# Calculated surface energy and ionisation energy for films with (11-20) faces that contain arsenic

We ran LDA calculations in VASP for 15 films with (11-20) faces that contain arsenic. The table shows the resulting surface energy and ionisation energy.

```
crystal,crystal structure,film,surface energy (J/m²),ionisation energy (eV)
Al2Ga3As2P3(11-20),R3m,3.9 Å,0.77,5.8
NaTiAsCl(11-20),R3m,7.0 Å,0.38,3.4
B3SbAsP(11-20),P3m1,3.4 Å,1.17,5.6
Hg2AsI(11-20),R3m,6.7 Å,0.19,5.7
CaBe2As2(11-20),P-3m1,9.5 Å,0.88,4.2
GaInSbAs(11-20),P3m1,4.2 Å,0.40,5.4
AlBAs2(11-20),R3m,16.4 Å,0.65,4.8
AlInAsP(11-20),R3m,4.0 Å,0.64,5.7
Al2Ga2InAs5(11-20),R3m,6.1 Å,0.82,5.3
CdHgAsI(11-20),R3m,4.4 Å,0.19,5.8
Ga2AsP(11-20),R3m,5.8 Å,0.92,5.4
Al2In3AsP4(11-20),R3m,8.1 Å,0.78,5.6
Al5SbAs3P(11-20),R3m,8.1 Å,0.80,5.4
In3AsP2(11-20),P3m1,8.3 Å,0.71,5.3
ZnSiAsP(11-20),R3m,3.8 Å,0.69,5.9
```

Averaged over the 8 crystals that contain phosphorus, the surface energy is 0.81 J/m². For the rest it is 0.50 J/m². We see no clear pattern between surface energy and ionisation energy in this set.